The table below gives the work function, mean nearest-neighbour distance and surface energy of 10 films with (11-20) faces, all calculated with WC in SIESTA.

| crystal | crystal structure | film | work function (eV) | mean nearest-neighbour distance (Å) | surface energy (J/m²) |
|---|---|---|---|---|---|
| Bi(11-20) | R-3m | 9.2 Å | 3.9 | 3.06 | 0.454 |
| NiAuPdSn(11-20) | P3m1 | 4.0 Å | 4.6 | 2.51 | 1.238 |
| GaInBi2(11-20) | R-3m | 4.3 Å | 4.3 | 2.87 | 0.446 |
| Al2NiAg(11-20) | R-3m | 8.4 Å | 4.1 | 2.50 | 1.531 |
| Si3C(11-20) | R3m | 8.2 Å | 4.6 | 2.01 | 1.091 |
| BaAgAs(11-20) | P6_3/mmc | 6.8 Å | 3.4 | 2.81 | 0.971 |
| LuScBiSb(11-20) | R3m | 8.6 Å | 3.9 | 2.91 | 1.130 |
| MnBi(11-20) | NiAs type | 8.4 Å | 4.1 | 2.80 | 0.978 |
| NiRu(11-20) | R-3m | 3.9 Å | 4.2 | 2.41 | 3.162 |
| Si2GeC(11-20) | P3m1 | 5.1 Å | 4.9 | 2.01 | 0.793 |

The mean nearest-neighbour distance and the work function mostly run opposite: where the mean nearest-neighbour distance is larger, the work function tends to be smaller. GaInBi2(11-20) and Al2NiAg(11-20) go against this. The mean nearest-neighbour distance of GaInBi2(11-20) is larger (2.87 Å against 2.50 Å), but its work function is larger (4.3 eV against 4.1 eV). The work function ranges from 3.4 eV for BaAgAs(11-20) to 4.9 eV for Si2GeC(11-20). With mean nearest-neighbour distances of 2.81 Å and 2.80 Å, BaAgAs(11-20) and MnBi(11-20) are close in mean nearest-neighbour distance, yet their work functions of 3.4 eV and 4.1 eV are not.